Formation energy, volume per atom and maximum zone-centre phonon frequency without LO shift in crystals of space group P-6m2

Listed here are 6 crystals of space group P-6m2 with their formation energy, volume per atom and maximum zone-centre phonon frequency without LO shift, as calculated with SevenNet-0 in SevenNet. Of the quantities listed, only the mean atomic mass is not a calculated value, because it is given by the formula.

```
crystal    formation energy (eV/atom)  volume per atom (Å³)  mean atomic mass (u)  max. phonon at Γ, no LO shift (cm⁻¹)
In3Ni8Bi                         0.01                14.460                    85                                 207.4
ZrMo3N4                         -0.61                10.746                    54                                 590.8
Ta2VN3                          -0.94                10.471                    76                                 561.3
Ti4TeO3                         -1.75                12.508                    46                                 353.9
KBaGeO3F                        -2.22                22.271                    45                                 767.8
La2ScAlO6                       -3.33                14.562                    45                                 845.4
```

I find the highest formation energy for In3Ni8Bi and the lowest for La2ScAlO6, at 0.01 eV/atom and -3.33 eV/atom respectively. I see a general tendency for the formation energy to be higher in crystals whose mean atomic mass is higher. Ta2VN3 has a higher mean atomic mass than ZrMo3N4 (76 u against 54 u), yet its formation energy is lower: -0.94 eV/atom against -0.61 eV/atom.